Computed formation energy, density of states near the Fermi level, mean nearest-neighbour distance and density of crystals that contain carbon

We calculate the formation energy, density of states near the Fermi level, mean nearest-neighbour distance and density of 14 crystals that contain carbon with PBEsol, using the unnamed plane-wave code, and collect the results in the table below.

| crystal | formation energy (eV/atom) | DOS within 0.2 eV of the Fermi level (states/eV per atom) | mean nearest-neighbour distance (Å) | density (g/cm³) |
|---|---|---|---|---|
| Ti4Mo2CN (P-3m1) | −0.67 | 0.861 | 2.27 | 6.6 |
| TiRuWC (P-6m2) | −0.38 | 0.524 | 2.24 | 11.5 |
| VWCO (R3m) | −0.74 | 0.521 | 2.05 | 10.7 |
| Ta2CN (Imm2) | −0.83 | 0.511 | 2.23 | 14.7 |
| Ta2V2CN (P3m1) | −0.76 | 0.434 | 2.06 | 11.3 |
| Ag2BC2 (I4/mmm) | 1.22 | 0.345 | 1.76 | 6.8 |
| TiTa3Al2C2 (P3m1) | −0.65 | 0.340 | 2.32 | 9.9 |
| HfTa3C4 (Pmmm) | −0.78 | 0.316 | 2.22 | 14.2 |
| HfMoSi2C4 (P3m1) | 0.09 | 0.296 | 1.94 | 6.5 |
| Hf4TiC2N3 (R3m) | −1.54 | 0.249 | 2.23 | 12.1 |
| Si5C3 (P3m1) | 0.10 | 0.217 | 1.90 | 3.0 |
| Si3SnC4 (Cm) | 0.69 | 0.185 | 1.80 | 4.5 |
| SiSn2C (P2_1/m) | 0.47 | 0.089 | 2.06 | 5.5 |
| Si9C (R3m) | 0.19 | 0.071 | 2.21 | 2.4 |

The table shows a tendency for the density to decrease as the formation energy increases. A case that does not fit is the comparison of Ag2BC2 (formation energy 1.22 eV/atom, density 6.8 g/cm³) with Si5C3 (formation energy 0.10 eV/atom, density 3.0 g/cm³), where the higher formation energy is accompanied by a higher density. The 5 crystals that contain silicon have a mean density of 4.4 g/cm³, and the others have one of 10.9 g/cm³.